The table gives the electron affinity, band gap, surface energy and mean nearest-neighbour distance calculated for 13 films that contain scandium. The calculations were performed with Quantum ESPRESSO 7.5 at the PBEsol level.

| crystal | crystal structure | film | electron affinity (eV) | band gap (eV) | surface energy (J/m²) | mean nearest-neighbour distance (Å) |
|---|---|---|---|---|---|---|
| Sc4GaN5(110) | C2/m | 8.9 Å | 2.72 | 0.8 | 2.69 | 2.04 |
| Sc4AlN5(110) | I4/m | 4.9 Å | 2.08 | 1.4 | 2.26 | 2.03 |
| ScAlO3(11-20) | R3c | 10.1 Å | 2.77 | 3.9 | 1.65 | 1.89 |
| Sc2SnO5(001) | Cmcm | 5.2 Å | 1.91 | 2.9 | 1.49 | 1.95 |
| Sc2O3(0001) | R-3c | 7.1 Å | 3.56 | 4.8 | 1.23 | 2.02 |
| MgScGaO4(11-20) | R3m | 6.6 Å | 2.66 | 3.3 | 1.22 | 1.92 |
| La2ScAlO6(11-20) | R-3 | 8.3 Å | 2.32 | 3.6 | 1.17 | 2.00 |
| Y2ScAlO6(11-20) | R-3 | 5.5 Å | 2.38 | 3.7 | 1.14 | 1.94 |
| Sc3AlInN5(010) | Imm2 | 6.7 Å | 3.15 | 0.9 | 1.13 | 2.16 |
| ScInN2(010) | Pmmn | 4.6 Å | 2.87 | 1.3 | 1.03 | 2.20 |
| LaScO3(10-10) | P6_3/mmc | 9.7 Å | 2.37 | 3.0 | 0.73 | 2.10 |
| Sc2GeTe4(100) | I-4m2 | 14.6 Å | 4.37 | 0.4 | 0.34 | 2.80 |
| Sc2GeTe3Se(100) | Imm2 | 5.7 Å | 4.23 | 0.6 | 0.23 | 2.67 |

A larger mean nearest-neighbour distance is generally accompanied by a smaller band gap, although the trend is not strict. A deviation is observed for Sc2O3(0001) compared with MgScGaO4(11-20). Its mean nearest-neighbour distance is larger (2.02 Å against 1.92 Å), but its band gap (4.8 eV) is larger than that of MgScGaO4(11-20) (3.3 eV). A further exception is found for ScInN2(010) and Sc4GaN5(110). Although the mean nearest-neighbour distance of ScInN2(010) is larger (2.20 Å against 2.04 Å), its band gap is larger (1.3 eV against 0.8 eV). A similar mean nearest-neighbour distance does not imply a similar band gap, as shown by Sc4AlN5(110) (2.03 Å, 1.4 eV) and Sc2O3(0001) (2.02 Å, 4.8 eV). The mean band gap amounts to 3.6 eV for the 7 crystals that contain oxygen and to 0.9 eV for the others. Of all entries, Sc2O3(0001) shows the largest band gap (4.8 eV) and Sc2GeTe4(100) the smallest (0.4 eV).